For 6 crystals of space group P6_3/mmc, the table gives net spin moment per atom, degree of spin polarisation near the Fermi level and density of states near the Fermi level as calculated with PBE in CP2K. All structures come from an earlier relaxation with PBEsol, a different method.

| crystal | net moment per atom (μB) | degree of spin polarisation (%) | DOS within 0.2 eV of the Fermi level (states/eV per atom) |
|---|---|---|---|
| CsCrCl3 | 0.80 | 100.0 | 0.55 |
| MnSbO3 | 0.80 | 86.8 | 0.11 |
| BaVS3 | 0.15 | 81.2 | 0.70 |
| Fe2Si | 1.14 | 41.3 | 0.86 |
| Mn2Sn | 2.04 | 4.9 | 0.54 |
| ScMnO3 | 0.77 | 3.4 | 0.14 |

With 0.86 states/eV per atom, Fe2Si has the highest density of states near the Fermi level in the table, while MnSbO3 has the lowest, 0.11 states/eV per atom. Here, knowing the degree of spin polarisation near the Fermi level of a crystal says little about its density of states near the Fermi level. Taking the 3 crystals that contain manganese as one group, their mean density of states near the Fermi level is 0.26 states/eV per atom, against 0.70 states/eV per atom for the rest.